Every value in the table below is a calculated one: GPAW was used with PBEsol+D3 to obtain the band gap, layer spacing, mean nearest-neighbour distance and energy above the bulk of 6 sheets that contain selenium.

```
crystal,form,band gap (eV),layer spacing (Å),mean nearest-neighbour distance (Å),energy above the bulk (J/m²)
Al2SeS,4 layers,1.35,7.968,2.37,0.30
Ga2TeSe,4 layers,0.37,8.068,2.49,0.35
SnSeS,2 layers,0.80,5.795,2.62,0.37
GaTlTeSe,3 layers,0.00,8.091,2.63,0.49
SnSe2,2 layers,0.62,5.851,2.71,0.39
BiSbTe2Se,2 layers,0.40,9.630,2.96,0.55
```

The band gap is largest for Al2SeS (1.35 eV) and smallest for GaTlTeSe (0.00 eV). A larger layer spacing and a smaller band gap tend to go together in these crystals, even if not every crystal fits the pattern. Al2SeS and SnSeS are an example that does not fit. Although the layer spacing of Al2SeS is larger (7.968 Å, versus 5.795 Å for SnSeS), its band gap is larger (1.35 eV, versus 0.80 eV).